Table: defect formation energy and outward shift of the neighbours of zinc vacancies

We ran PBEsol calculations in VASP for 10 zinc vacancies. The table gives the resulting defect formation energy and outward shift of the neighbours for each of them.

```
crystal	crystal structure	defect	defect formation energy (eV)	mean outward shift of neighbours (Å)
MgZn3O4	Amm2	Zn vacancy (site 2 of 2), cell of 31 atoms	5.66	0.21
MgZn2Cd3Te6	P3m1	Zn vacancy (site 2 of 2), cell of 35 atoms	2.38	-0.08
ZnSnAs2	R3m	Zn vacancy, cell of 27 atoms	2.01	-0.26
Zn3CdO4	P3m1	Zn vacancy (site 1 of 3), cell of 31 atoms	5.47	0.16
CdZnS2	R3m	Zn vacancy, cell of 27 atoms	4.03	0.01
Zn3Cd3SeS5	P3m1	Zn vacancy (site 1 of 3), cell of 35 atoms	3.83	0.03
BaZn2P2	I4/mmm	Zn vacancy, cell of 24 atoms	1.74	0.05
Zn3CdS4	P3m1	Zn vacancy (site 2 of 3), cell of 31 atoms	3.98	-0.07
MgZn2O3	P3m1	Zn vacancy (site 4 of 4), cell of 35 atoms	5.52	0.26
Mg3Zn3Se5O	R3	Zn vacancy (site 1 of 3), cell of 23 atoms	3.38	-0.15
```

In most cases, the crystal with the higher defect formation energy also has the larger outward shift of the neighbours. The Zn vacancy in Zn3CdS4 and the Zn vacancy in BaZn2P2 go against this tendency. With a defect formation energy of 3.98 eV, the Zn vacancy in Zn3CdS4 is above the Zn vacancy in BaZn2P2 (1.74 eV), while the outward shift of the neighbours of the Zn vacancy in Zn3CdS4, −0.07 Å, is smaller than that of the Zn vacancy in BaZn2P2, 0.05 Å.

These are neutral defects. Their energies are calculated for atoms exchanged with the pure elements.